The formation energy, minimum optical phonon frequency and maximum zone-centre phonon frequency without LO shift shown below were computed for 14 crystals that contain lead using SevenNet-l3i5 in SevenNet. Unlike the other columns, the mean atomic mass is fixed by the formula and needs no calculation.

| crystal | formation energy (eV/atom) | mean atomic mass (u) | min. optical phonon at Γ (cm⁻¹) | max. phonon at Γ, no LO shift (cm⁻¹) |
|---|---|---|---|---|
| Cs2Pb3Bi (R-3m) | -0.2172 | 182.73 | -64.36 | 60 |
| MgPb4Te2Se3 (Cm) | -0.5867 | 134.52 | -110.35 | 200 |
| Cr2CoPb (Heusler) | 0.6089 | 92.53 | 34.05 | 214 |
| MnAlPb (P4/nmm) | 0.0622 | 96.37 | 65.23 | 286 |
| CaW2PbS6 (P4/mmm) | -0.4188 | 80.73 | -119.92 | 487 |
| GePbO2 (Cmc2_1) | -1.0724 | 77.96 | -118.87 | 522 |
| KScPb2O6 (Amm2) | -1.4411 | 59.44 | -66.91 | 589 |
| ZrSnPb2O6 (Cm) | -1.9096 | 72.03 | 32.29 | 658 |
| Ba3ZrSnPbO9 (Amm2) | -2.3744 | 64.87 | 67.32 | 699 |
| Al2SnPbO6 (Pmm2) | -1.5934 | 47.59 | -291.47 | 761 |
| Ti2SnPb3O9 (P-3m1) | -1.9811 | 65.34 | -87.01 | 769 |
| ZrHfPb2O6 (I4mm) | -2.4959 | 78.01 | -50.47 | 780 |
| Sr2TiPbO6 (P4mm) | -2.3751 | 52.63 | 54.96 | 793 |
| Nb2Pb4O9 (P-3m1) | -1.7497 | 77.24 | -150.36 | 800 |

In terms of minimum optical phonon frequency, the table spans from Al2SnPbO6, at -291.47 cm⁻¹, up to Ba3ZrSnPbO9, at 67.32 cm⁻¹. The formation energy does not follow the minimum optical phonon frequency in any recognizable way across these crystals. The mean minimum optical phonon frequency is 16.38 cm⁻¹ among the 3 crystals that contain zirconium and -77.73 cm⁻¹ among the remaining ones.

A negative entry in this table of phonon frequencies should be read as an imaginary frequency. Such a frequency indicates that the structure is not stable in this form. Calculations of this kind do not show whether all of these crystals can be made, and some of them exist only on paper.